# Computed Poisson's ratio and shear modulus for crystals of space group P-6m2 that contain tin

The table lists the Poisson's ratio and shear modulus of 13 crystals of space group P-6m2 that contain tin. All values were calculated with MACE-MPA-0 in MACE. These calculations do not show whether all of these crystals can be made. Some exist only on paper.

```
crystal,Poisson's ratio,shear modulus (GPa)
Cu3Ag3Sn2,0.37,22.39
Na2SrSnO4,0.37,16.89
Ag3Au3Sn2,0.42,11.81
In2Ni3Sn,0.28,48.68
YMn6Ge5Sn,0.20,77.68
InCu6Sn,0.35,34.39
Fe3Ni3Sn2,0.33,51.71
YMn6SiGe2Sn3,0.20,71.81
Ag2AuSn,0.41,12.64
Ni3CuSn2,0.41,25.90
AuPd2Sn,0.41,16.44
InAg6Sn,0.36,19.51
Cr3Fe3Sn2,0.29,52.66
```

The mean Poisson's ratio is 0.41 over the 3 crystals that contain gold and 0.32 over the remaining ones. Where the Poisson's ratio is higher, the shear modulus is usually lower. The tendency does not hold for Ni3CuSn2 and Na2SrSnO4. Although the Poisson's ratio of Ni3CuSn2 is higher (0.41 against 0.37), its shear modulus is higher (25.90 GPa against 16.89 GPa).